Volume per atom and density of crystals that contain neodymium

We calculate the volume per atom and density of 12 crystals that contain neodymium. We use PBE and run the calculations in VASP. The table below shows the results. Mean atomic mass is a property of the formula. It is not an output of the calculations.

```
crystal            volume per atom (Å³)  density (g/cm³)  mean atomic mass (u)
Nd3Si2I (Cmmm)                     47.6              3.6                   103
NdMo (WC type)                     22.7              8.8                   120
NdMo (P6/mmm)                      31.3              6.4                   120
Nd3BeCl (P4/mmm)                   35.5              4.5                    95
NdAgO4 (P-6m2)                     13.3              6.6                    53
BaNd (Fd-3m)                       45.6              5.1                   141
NdNb (rock salt)                   21.7              9.1                   119
NdCdC (Cmcm)                       20.6              7.2                    90
NdP3 (Cu3Au type)                  18.8              5.2                    59
Nd3Si2I (R-3m)                     30.1              5.7                   103
NdMo (Fd-3m)                       21.9              9.1                   120
Cs2NdSe (P4/nmm)                   67.5              3.0                   122
```

The volume per atom of Cs2NdSe is 67.5 Å³. This is the largest value here. The smallest value belongs to NdAgO4, at 13.3 Å³. The table shows a trend. The density is usually lower in crystals whose volume per atom is larger. NdP3 has a volume per atom of 18.8 Å³ and a density of 5.2 g/cm³. NdMo (WC type) has a larger volume per atom, 22.7 Å³. Its density, 8.8 g/cm³, is nonetheless higher. This pair goes against the trend. NdMo (WC type) packs its atoms less tightly than NdP3 does, but it is still denser. The reason is mass: 120 u per atom on average for NdMo (WC type), 59 u for NdP3. With density as mass over volume per atom, the heavier atoms win.